**Table of volume per atom and formation energy, crystals that contain zirconium**

Below are 8 crystals that contain zirconium with their volume per atom and formation energy. Each value was computed in VASP at the PBEsol level.

| crystal | volume per atom (Å³) | formation energy (eV/atom) |
|---|---|---|
| ThZr2O6 (C2/m) | 14.47 | -3.64 |
| ZrHfB2 (P4/mmm) | 14.05 | -0.41 |
| ZrHf3O8 (Cm) | 13.87 | -3.62 |
| SrCaZrSnO6 (F-43m) | 13.57 | -2.80 |
| Zr3HfTiN5 (Imm2) | 11.26 | -1.94 |
| ZrSi5C6 (P3m1) | 11.22 | -0.14 |
| ZrVC2 (P4/nmm) | 10.89 | -0.55 |
| ZrFe2C (Heusler) | 10.89 | 0.71 |

In most cases, where the formation energy is higher, the volume per atom is smaller. Compare ZrHfB2 and SrCaZrSnO6. ZrHfB2 has the higher formation energy, -0.41 eV/atom against -2.80 eV/atom. Its volume per atom, 14.05 Å³, is still larger than the 13.57 Å³ of SrCaZrSnO6. Group 1: the 3 crystals that contain carbon, mean volume per atom 11.00 Å³. Group 2: all others, mean volume per atom 13.44 Å³.